Calculated minimum direct gaps across crystals of space group Pm-3m

Here we have 6 crystals of space group Pm-3m. Their minimum direct gaps were computed with HSE06@PBE, using GPAW 26.7.0. For the structures, we relied on a prior relaxation with PBEsol. The mean atomic mass column is not a result of the calculations but follows from the formula.

| crystal | minimum direct gap (eV) | mean atomic mass (u) |
|---|---|---|
| Sr3SbN | 1.164 | 79.7 |
| Sr3AsN | 1.440 | 70.4 |
| Ca3BiN | 1.250 | 68.6 |
| Sr3BiN | 1.129 | 97.2 |
| Ca3SbCl3 | 2.757 | 49.8 |
| Sr3PN | 1.510 | 61.6 |

- As a rule, crystals with a larger minimum direct gap here have a lower mean atomic mass, though not every pair follows it.
- Look at Sr3AsN and Ca3BiN to see that the rule is not strict: Sr3AsN has a larger minimum direct gap (1.440 eV against 1.250 eV), but a higher mean atomic mass (70.4 u against 68.6 u).
- Here the minimum direct gap decreases step by step as one element moves down its group: Sr3PN 1.510 eV, Sr3AsN 1.440 eV, Sr3SbN 1.164 eV, Sr3BiN 1.129 eV.